### Change in volume per atom and distance to the site's neighbours for a set of point defects in crystals that contain phosphorus

This table holds the change in volume per atom and distance to the site's neighbours that I calculated for 11 point defects in crystals that contain phosphorus. The calculations were done with PBEsol in VASP.

\begin{tabular}{lrrrr}
\hline
crystal & crystal structure & defect & change in volume (\%) & mean distance to neighbours (Å) \\
\hline
Ga3AsP2 & P3m1 & Fe-doped, cell of 24 atoms & -1.762 & 2.2173 \\
Al2PN & R3m & 12.5\% Si & -1.462 & 1.8272 \\
Al4In4AsP7 & P2 & S-doped, cell of 32 atoms & 0.273 & 2.5318 \\
Zn2Sn2AsP3 & C2 & 8.33\% S, −1\% biaxial strain in the (010) plane & 0.665 & 2.5078 \\
Al2GaBP3N & Amm2 & O-doped, cell of 32 atoms & 1.087 & 2.1287 \\
In2SbP & R3m & 12.5\% Sn & 1.510 & 2.7545 \\
AlGa4P5 & R3m & 8.33\% Sn & 1.924 & 2.5282 \\
AlGaIn3P5 & Imm2 & 10\% Se & 2.154 & 2.6317 \\
Li2GaPTe & P4/mmm & Ge-doped, cell of 25 atoms & 2.449 & 2.5621 \\
Na3AlP2 & Ibam & 12.5\% Te & 5.004 & 2.8127 \\
BaLi2MgAsPO8 & P3 & 25\% Hg & 5.313 & 2.5459 \\
\hline
\end{tabular}

I find the largest change in volume per atom for BaLi2MgAsPO8 with 25% Hg (5.313 %) and the smallest for Fe-doped Ga3AsP2 (-1.762 %). As a rule, the change in volume per atom is larger where the distance to the site's neighbours is larger, though not in every case. In2SbP with 12.5% Sn and BaLi2MgAsPO8 with 25% Hg are an exception. In2SbP with 12.5% Sn has the larger distance to the site's neighbours (2.7545 Å against 2.5459 Å). Yet its change in volume per atom is smaller, at 1.510 % against 5.313 %. A pair with similar distance to the site's neighbours but distinct change in volume per atom is Zn2Sn2AsP3 with 8.33% S (2.5078 Å, 0.665 %) and BaLi2MgAsPO8 with 25% Hg (2.5459 Å, 5.313 %).